We calculated the maximum zone-centre phonon frequency without LO shift and volume per atom of 6 crystals that contain hafnium with BLYP. The calculations used SIESTA. The table gives the results.

```
crystal          max. phonon at Γ, no LO shift (cm⁻¹)  volume per atom (Å³)
HfTi3 (P4/mmm)                                  201.3                19.194
Hf2Rh (I4/mcm)                                  202.2                20.316
HfC (rock salt)                                 389.9                12.967
HfWO4 (P4/mmm)                                  614.7                10.906
HfO2 (P4_2/nmc)                                 645.0                11.780
HfSiO4 (Cmmm)                                   814.8                10.700
```

Crystals with a larger volume per atom tend to have a lower maximum zone-centre phonon frequency without LO shift. Hf2Rh and HfTi3 go against this trend. The volume per atom of Hf2Rh is larger (20.316 Å³ against 19.194 Å³). Yet its maximum zone-centre phonon frequency without LO shift is higher: 202.2 cm⁻¹ against 201.3 cm⁻¹. The 3 crystals that contain oxygen have a mean volume per atom of 11.129 Å³. The others have a mean of 17.492 Å³.